The rows hold 7 crystals that contain mercury. Their maximum zone-centre phonon frequency without LO shift and effective electron mass are calculated values, obtained with r2SCAN in VASP 6.6.1.

| crystal | structure | max. phonon at Γ, no LO shift (cm⁻¹) | electron mass (mₑ) |
|---|---|---|---|
| CdHgS2 | P-4m2 | 279 | 0.1 |
| BeHgS2 | R3m | 589 | 0.2 |
| K4HgAs2 | R-3m | 229 | 0.3 |
| CaHgSO | P6_3mc | 525 | 0.2 |
| Cu2HgSiS4 | I-42m | 505 | 0.2 |
| Ag2HgSiTe3S | Cm | 521 | 0.1 |
| MgHgS2 | R3m | 333 | 0.1 |

The effective electron mass does not follow the maximum zone-centre phonon frequency without LO shift in any clear way. CaHgSO and Ag2HgSiTe3S match in maximum zone-centre phonon frequency without LO shift (525 cm⁻¹, 521 cm⁻¹) but not in effective electron mass (0.2 mₑ, 0.1 mₑ).